The table lists the density, net spin moment per atom and mean nearest-neighbour distance of 15 crystals that contain nickel, calculated with PBEsol in VASP.

| crystal | structure | density (g/cm³) | net moment per atom (μB) | mean nearest-neighbour distance (Å) |
|---|---|---|---|---|
| Al4Ni15 | P4/mmm | 7.76 | 0.241 | 2.4379 |
| TiNi2O4 | spinel | 5.39 | 0.571 | 1.8999 |
| Fe7Ni | P-6m2 | 9.38 | 0.208 | 2.3803 |
| Co6NiPd | Pmm2 | 9.81 | 1.371 | 2.4394 |
| Fe7Co5Ni2 | P2/m | 8.69 | 2.054 | 2.4070 |
| Fe8Co4NiPd3 | Pmm2 | 9.39 | 1.800 | 2.4754 |
| NiAg | CsCl type | 10.29 | 0.088 | 2.5946 |
| CoNiPt4 | P4/nmm | 18.27 | 0.673 | 2.5948 |
| Co5Ni2Si2Ge2 | P3m1 | 8.17 | 0.031 | 2.3104 |
| Zr2Ni3Pb2O8 | I4/mmm | 7.24 | 0.021 | 2.0274 |
| MnCrNi2As2 | Pm | 8.07 | 0.771 | 2.3500 |
| Ni3Cu | R-3m | 9.40 | 0.379 | 2.4457 |
| Ni2PdPt2 | Cm | 15.42 | 0.483 | 2.6020 |
| Co3NiRh | Imm2 | 10.08 | 1.246 | 2.4179 |
| Fe2CoNiB2 | Pma2 | 8.14 | 0.712 | 2.1081 |

Fe7Co5Ni2 has the largest net spin moment per atom (2.054 μB), while Zr2Ni3Pb2O8 has the smallest net spin moment per atom (0.021 μB). No clear link between the net spin moment per atom and the density appears in these data. Crystals that contain cobalt (7 in the table) average 1.127 μB in net spin moment per atom, and the rest 0.345 μB.